Here you will find 7 crystals of space group P3m1 that contain oxygen with their density, effective hole mass and mean nearest-neighbour distance, each value calculated using AM05 as implemented in SIESTA 5.4.2. Keep in mind that such calculations say nothing about whether each of these crystals can actually be made. Some are known only from calculations.

| crystal | density (g/cm³) | hole mass (mₑ) | mean nearest-neighbour distance (Å) |
|---|---|---|---|
| Mg3CdO4 | 3.908 | 1.1 | 2.015 |
| Zn4SiGeO8 | 5.295 | 1.3 | 1.824 |
| Cd4SiGeO8 | 5.870 | 1.4 | 1.893 |
| Rb2KTaNb2O9 | 6.050 | 1.6 | 2.091 |
| Si3SnO8 | 2.291 | 2.0 | 1.645 |
| SiGe2SnO8 | 2.626 | 2.4 | 1.703 |
| SiGe2PbO8 | 3.059 | 2.8 | 1.716 |

At 6.050 g/cm³, Rb2KTaNb2O9 tops the table in density, while Si3SnO8 sits at the bottom with 2.291 g/cm³. There is a general tendency for a larger mean nearest-neighbour distance to go with a higher density. Do not expect it to hold for every pair. Compare Mg3CdO4 with Zn4SiGeO8. The mean nearest-neighbour distance is 2.015 Å for Mg3CdO4 and 1.824 Å for Zn4SiGeO8, so Mg3CdO4 has the larger mean nearest-neighbour distance. Even so, its density is lower: 3.908 g/cm³ against 5.295 g/cm³.